Crystals that contain aluminium: minimum direct gap, density and volume per atom

The 13 crystals that contain aluminium in this table are compared by minimum direct gap, density and volume per atom. The calculations used PBE+D4 and were run in CP2K 2026.2.

| crystal | minimum direct gap (eV) | density (g/cm³) | volume per atom (Å³) |
|---|---|---|---|
| Al4SbAsP2 (R3m) | 0.67 | 3.3 | 22.94 |
| Al2GaAs3 (P3m1) | 1.14 | 4.2 | 22.86 |
| Al2SiO5 (Pnma) | 5.31 | 3.2 | 10.48 |
| AlInAs2 (R3m) | 0.41 | 4.7 | 25.73 |
| AlGa2As2P (I-4m2) | 1.29 | 4.4 | 21.98 |
| GaAlSb2 (P-4m2) | 0.58 | 4.9 | 29.11 |
| Al4BiSb3 (P-4m2) | 1.11 | 4.7 | 30.02 |
| Al3GaInP5 (Imm2) | 1.47 | 3.3 | 21.26 |
| Al2GaAs3 (Imm2) | 1.43 | 4.2 | 22.93 |
| LiAlO2 (R-3m) | 6.54 | 3.4 | 8.04 |
| AlGaSbP (R3m) | 0.39 | 4.3 | 24.25 |
| Sr2AlSbO6 (Fm-3m) | 1.43 | 5.7 | 12.19 |
| Al2GaInN4 (Pm) | 1.69 | 5.1 | 11.93 |

No crystal in the table exceeds the volume per atom of Al4BiSb3, which is 30.02 Å³, and none falls below that of LiAlO2, which is 8.04 Å³. In most of the table, where the volume per atom is larger, the minimum direct gap is smaller.

Compare Al4BiSb3 (volume per atom 30.02 Å³, minimum direct gap 1.11 eV) with AlGaSbP (volume per atom 24.25 Å³, minimum direct gap 0.39 eV). The volume per atom is larger for Al4BiSb3, but the minimum direct gap is larger, contrary to the tendency. Averaged over the 3 crystals that contain oxygen, the volume per atom is 10.24 Å³, compared with 23.30 Å³ for the rest.